## Calculated volume per atom, band gap and density of crystals of space group C2/m that contain oxygen

Below are the volume per atom, band gap and density of 8 crystals of space group C2/m that contain oxygen. The values are results of PBEsol calculations carried out with SIESTA 5.4.2.

| crystal | volume per atom (Å³) | band gap (eV) | density (g/cm³) |
|---|---|---|---|
| NbV3O8 | 10.2 | 0.0 | 5.1 |
| TiNb2VO8 | 11.0 | 0.0 | 5.2 |
| Na2CoPbO4 | 12.2 | 0.0 | 6.4 |
| Sr2TaInO6 | 13.4 | 3.8 | 7.0 |
| La4B2O5 | 14.2 | 0.0 | 7.0 |
| YIn2Cu3O6 | 14.4 | 1.0 | 5.8 |
| ZrO2 | 14.8 | 4.3 | 4.6 |
| LaTaPb2O6 | 15.3 | 1.7 | 9.0 |

Crystals with a larger volume per atom mostly also have a larger band gap. YIn2Cu3O6 has a larger volume per atom than Sr2TaInO6 (14.4 Å³ against 13.4 Å³), but its band gap is smaller (1.0 eV against 3.8 eV).

The band gaps obtained with PBEsol are generally smaller than those from measurements.